# Crystals of four elements and their calculated minimum direct gaps

For 10 crystals of four elements, the minimum direct gaps were obtained from LDA calculations in Quantum ESPRESSO 7.5 and are collected in the following table. Prior to these calculations, all structures were relaxed at the PBE level. The mean atomic mass was obtained from the formula and not from the calculations.

```
crystal             minimum direct gap (eV)  mean atomic mass (u)
BaSn2PbO6 (I-42m)                      1.24                  67.8
ScAlGa2O6 (R3)                         3.71                  30.7
Y2ScInN4 (Cm)                          1.30                  49.2
Y2C2N4O (C2/c)                         3.51                  30.4
TiCu2PbSe4 (I-4)                       0.73                  87.3
BaHfAl2O6 (P4/mmm)                     2.44                  46.6
Na3VH6O7 (R3)                          3.87                  14.0
Na5AuSO2 (P4/mmm)                      2.09                  41.8
ScAl2InO6 (R3)                         3.32                  31.0
LaCuSO (P4/nmm)                        1.61                  62.6
```

A higher mean atomic mass is generally accompanied by a smaller minimum direct gap, although the trend is not strict. This tendency does not hold for ScAlGa2O6 and Y2C2N4O. Although ScAlGa2O6 has the higher mean atomic mass of the two (30.7 u against 30.4 u), its minimum direct gap, 3.71 eV, is larger than that of Y2C2N4O, 3.51 eV. Of all entries, Na3VH6O7 shows the largest minimum direct gap (3.87 eV) and TiCu2PbSe4 the smallest (0.73 eV).